## Volume per atom and density for crystals of two elements

Below you will find 12 crystals of two elements. Their volume per atom and density were computed with LDA in VASP. The mean atomic mass column is not computed by the method. It is fixed by the formula of each crystal.

| crystal | structure | volume per atom (Å³) | density (g/cm³) | mean atomic mass (u) |
|---|---|---|---|---|
| LaTe | CsCl type | 28.4 | 7.8 | 133.25 |
| HgTe | I-4m2 | 25.9 | 10.5 | 164.09 |
| YPt | rock salt | 22.3 | 10.6 | 141.99 |
| LiBi | P4/mmm | 22.2 | 8.1 | 107.96 |
| CuCl | zinc blende | 17.8 | 4.6 | 49.50 |
| TiTa | Cmmm | 16.6 | 11.5 | 114.41 |
| Ti3S2 | R32 | 15.6 | 4.4 | 41.54 |
| Al3Ir | P6_3/mmc | 15.0 | 7.6 | 68.29 |
| ZrCu5 | F-43m | 12.7 | 8.9 | 68.16 |
| CoPd | R-3m | 12.4 | 11.1 | 82.68 |
| SnO2 | Pbcn | 11.7 | 7.2 | 50.24 |
| RuB2 | Pmmn | 8.7 | 7.8 | 40.90 |

Crystals with a larger volume per atom tend to have a higher mean atomic mass as well, though not in every case. Not every pair follows this. For CuCl the volume per atom is 17.8 Å³ and the mean atomic mass is 49.50 u. For CoPd they are 12.4 Å³ and 82.68 u. So the larger volume per atom here comes with the lower mean atomic mass.